The elastic constant C33 and elastic constant C11 shown here for 8 crystals of space group I4/mcm were not measured but calculated, with SevenNet-0 as implemented in SevenNet.

| crystal | C33 (GPa) | C11 (GPa) |
|---|---|---|
| PdSi2 | 142 | 178.4 |
| Hf2Co | 118 | 147.1 |
| Ba3HfO5 | 105 | 89.9 |
| Cd2Pd | 95 | 69.5 |
| Th2Al | 93 | 96.2 |
| In2Co | 69 | 97.3 |
| SrS2 | 62 | 65.8 |
| KBa4Bi3O | 32 | 41.9 |

On the whole, the elastic constant C33 increased with the elastic constant C11, so that crystals with a higher elastic constant C11 mostly had a higher elastic constant C33. An exception to this tendency was In2Co: its elastic constant C11 was higher than that of Ba3HfO5 (97.3 GPa against 89.9 GPa), yet its elastic constant C33 was lower (69 GPa against 105 GPa). Among these crystals, KBa4Bi3O had the lowest elastic constant C11 (41.9 GPa) and PdSi2 the highest (178.4 GPa).